## Crystals of space group Pm that contain gold: calculated lattice parameter b and density

Using GPAW at the PBE level, we have calculated the lattice parameter b and density of 10 crystals of space group Pm that contain gold. The results are collected in the table below. The mean atomic mass requires no calculation, as it is fixed by the chemical formula.

<table>
<tr><th>crystal</th><th>b (Å)</th><th>density (g/cm³)</th><th>mean atomic mass (u)</th></tr>
<tr><td>Au3Pd3Sn2</td><td>4.410</td><td>13.20</td><td>143.45</td></tr>
<tr><td>Ag3Au3Sn2</td><td>5.029</td><td>12.21</td><td>143.99</td></tr>
<tr><td>Cu2AgAu3Sn2</td><td>4.609</td><td>12.10</td><td>132.91</td></tr>
<tr><td>Ag2AuSn</td><td>4.911</td><td>11.33</td><td>132.85</td></tr>
<tr><td>Mn3Cu2AuSn2</td><td>4.440</td><td>9.53</td><td>90.79</td></tr>
<tr><td>Al3In3Co2Au2</td><td>4.332</td><td>8.63</td><td>93.72</td></tr>
<tr><td>In3Ag2AuSn2</td><td>4.528</td><td>8.47</td><td>124.32</td></tr>
<tr><td>Al3In3Co2CuAu</td><td>4.269</td><td>7.66</td><td>80.38</td></tr>
<tr><td>Ga2Au2SeS3</td><td>3.758</td><td>7.56</td><td>88.57</td></tr>
<tr><td>GaAuTeS</td><td>3.845</td><td>6.25</td><td>106.59</td></tr>
</table>

Ag3Au3Sn2 shows the largest lattice parameter b of the set (5.029 Å). At the other end lies Ga2Au2SeS3, with 3.758 Å. A larger lattice parameter b is, for the most part, accompanied by a higher density. One exception is Ag2AuSn relative to Au3Pd3Sn2. The lattice parameter b is 4.911 Å for Ag2AuSn and 4.410 Å for Au3Pd3Sn2, but the density of Ag2AuSn, 11.33 g/cm³, is lower than the 13.20 g/cm³ of Au3Pd3Sn2.